## Distance to the site's neighbours and change in volume per atom of selenium-doped crystals

For 12 selenium-doped crystals we compute the distance to the site's neighbours and change in volume per atom with PET-OMAD-S, using UPET 0.3.1, and collect the results in the table below.

```
crystal    crystal structure                                                             defect  mean distance to neighbours (Å)  change in volume (%)
Al3SbAs2                Imm2                                         Se-doped, cell of 30 atoms                             2.57                 -1.55
Al5Sb2As3                 C2                                         Se-doped, cell of 30 atoms                             2.58                 -1.53
In3SbAs2                  Pm                                         Se-doped, cell of 24 atoms                             2.77                 -0.88
InTe                  I4/mcm  Se-doped, +1% biaxial strain in the (001) plane, cell of 32 atoms                             2.64                 -0.41
Nb4As3P                   Cm                                         Se-doped, cell of 48 atoms                             2.59                  0.37
CdAs2                 I4_122                                         Se-doped, cell of 24 atoms                             2.67                  0.58
CdS              zinc blende                                         Se-doped, cell of 32 atoms                             2.62                  0.80
TiS                NiAs type                                         Se-doped, cell of 36 atoms                             2.53                  0.94
Ta2W2CN3                P3m1                                         Se-doped, cell of 32 atoms                             2.40                  4.12
HfB2                  P6/mmm                                         Se-doped, cell of 24 atoms                             2.06                  4.96
TiN                rock salt                                         Se-doped, cell of 32 atoms                             2.36                  5.22
Ti2NbCN2                P3m1                                         Se-doped, cell of 24 atoms                             2.43                  5.83
```

The distance to the site's neighbours spans a range from 2.06 Å for Se-doped HfB2 to 2.77 Å for Se-doped In3SbAs2. The change in volume per atom and the distance to the site's neighbours largely run against each other: where the change in volume per atom is larger, the distance to the site's neighbours is usually smaller. One exception concerns Se-doped CdAs2 and Se-doped Al3SbAs2: Se-doped CdAs2 has the larger change in volume per atom, 0.58 % compared with -1.55 %, but its distance to the site's neighbours, 2.67 Å, is larger than the 2.57 Å of Se-doped Al3SbAs2. For the 5 crystals that contain arsenic, the distance to the site's neighbours averages 2.64 Å. The remaining crystals average 2.43 Å.